Crystals of space group P4mm: effective hole mass and minimum direct gap

For 7 crystals of space group P4mm, the following table gives the effective hole mass and minimum direct gap as calculated with PBEsol in GPAW 26.7.0. Before these calculations, all structures were relaxed with PBE. The mean atomic mass is fixed by the formula, so it is not a calculated result like the rest.

| crystal | hole mass (mₑ) | minimum direct gap (eV) | mean atomic mass (u) |
|---|---|---|---|
| ScAl2GaN4 | 0.31 | 0.7 | 28 |
| Mg2TiSnO6 | 4.16 | 2.6 | 31 |
| YSc2GaN4 | 0.35 | 0.4 | 38 |
| BaSrTi2O6 | 1.27 | 2.4 | 42 |
| CaTi2PbO6 | 0.52 | 2.3 | 44 |
| ZrTiSn2O6 | 0.52 | 2.3 | 47 |
| Ti2SnPbO6 | 0.57 | 2.1 | 52 |

No crystal here goes above the minimum direct gap of Mg2TiSnO6, which is 2.6 eV, or below that of YSc2GaN4, which is 0.4 eV. On the whole, crystals with a larger minimum direct gap also have a larger effective hole mass, though not every pair follows this. Not all crystals follow this pattern. The minimum direct gap is larger for CaTi2PbO6 (2.3 eV) than for Ti2SnPbO6 (2.1 eV), whereas the effective hole mass of CaTi2PbO6 (0.52 mₑ) is smaller than that of Ti2SnPbO6 (0.57 mₑ).